Using PET-OMat-S as implemented in UPET 0.3.1, the density and mean nearest-neighbour distance were calculated for 14 crystals that contain cobalt. The results are shown below. Unlike the other columns, the mean atomic mass comes straight from the formula and not from the calculations. Whether all of these crystals can be made is not something such calculations reveal. Some have only been studied on paper.

```
crystal,density (g/cm³),mean atomic mass (u),mean nearest-neighbour distance (Å)
AlCo2Ni (P2_1/m),7.35,50.9,2.44
Co2NiIrGe4 (P4/mmm),10.29,82.4,2.57
CoNi2Pt (R3m),12.50,92.8,2.51
MnCoSi (Pnma),6.58,47.3,2.34
Co9Pd (Amm2),9.34,63.7,2.46
TiNbCo4 (R3m),8.38,62.8,2.48
Zn2Fe3Co3C2 (P4mm),7.86,49.9,2.02
In2CoCu (Heusler),9.09,88.0,2.75
SrCo3O4 (Pm-3m),5.63,41.1,2.30
CoIr3 (Cmmm),19.20,158.9,2.68
Ga3CoCu (P3m1),7.58,66.3,2.44
Co3NiSn2 (Amm2),9.38,78.8,2.59
Co3Pd2RuSi3 (Amm2),8.48,63.9,2.33
NbCo6Mo (P-6m2),9.58,67.8,2.50
```

In this set, no crystal has a density above that of CoIr3 (19.20 g/cm³), and none has one below that of SrCo3O4 (5.63 g/cm³). As a rule, the mean atomic mass and the density rise together here, although the rule need not hold for every pair. A case that runs against it is In2CoCu, whose mean atomic mass of 88.0 u exceeds the 67.8 u of NbCo6Mo, while its density of 9.09 g/cm³ is lower than the value for NbCo6Mo, 9.58 g/cm³. The lower density of In2CoCu comes from its volume per atom of 16.1 Å³, against 11.8 Å³ for NbCo6Mo. This holds even though its atoms are heavier on average. We see the same departure from the trend for Ga3CoCu and Co9Pd. Although Ga3CoCu has a higher mean atomic mass than Co9Pd (66.3 u versus 63.7 u), its density (7.58 g/cm³) is lower than that of Co9Pd (9.34 g/cm³). Comparing Ga3CoCu with Co9Pd, we find that Ga3CoCu has the heavier atoms but also the larger volume per atom (14.5 Å³ against 11.3 Å³). The larger volume explains why Ga3CoCu is less dense.